## Gap between filled and empty levels and maximum atomic spin moment of phosphorus-doped crystals that contain tellurium

We calculated the gap between filled and empty levels and maximum atomic spin moment of 10 phosphorus-doped crystals that contain tellurium. The method was r2SCAN. The calculations ran in VASP.

| crystal | crystal structure | defect | gap between filled and empty levels (eV) | max. spin moment of an atom (μB) |
|---|---|---|---|---|
| ZnTe | wurtzite | P-doped, cell of 36 atoms | 0.75 | 0.3 |
| Mg4Te3Se | P-4m2 | P-doped, cell of 32 atoms | 0.64 | 0.3 |
| Na2Cu2TeO6 | C2/m | P-doped, cell of 44 atoms | 0.57 | 0.6 |
| WTeSe | – | P-doped, sheet, cell of 36 atoms | 0.40 | 0.2 |
| Sc2BiSbTe6 | – | P-doped, sheet, cell of 20 atoms | 0.23 | 0.3 |
| Ga2Ag2Te3S | C2 | P-doped, cell of 32 atoms | 0.08 | 0.2 |
| CuPb2TeO6 | I4/m | P-doped, cell of 50 atoms | 0.03 | 0.6 |
| Rb2Te | antifluorite | P-doped, cell of 24 atoms | 0.00 | 0.3 |
| CaTe2 | Pa-3 | P-doped, cell of 24 atoms | 0.00 | 0.3 |
| Li3SbTe4 | P-43m | P-doped, cell of 32 atoms | 0.00 | 0.3 |

For these crystals, knowing the maximum atomic spin moment does not help to guess the gap between filled and empty levels.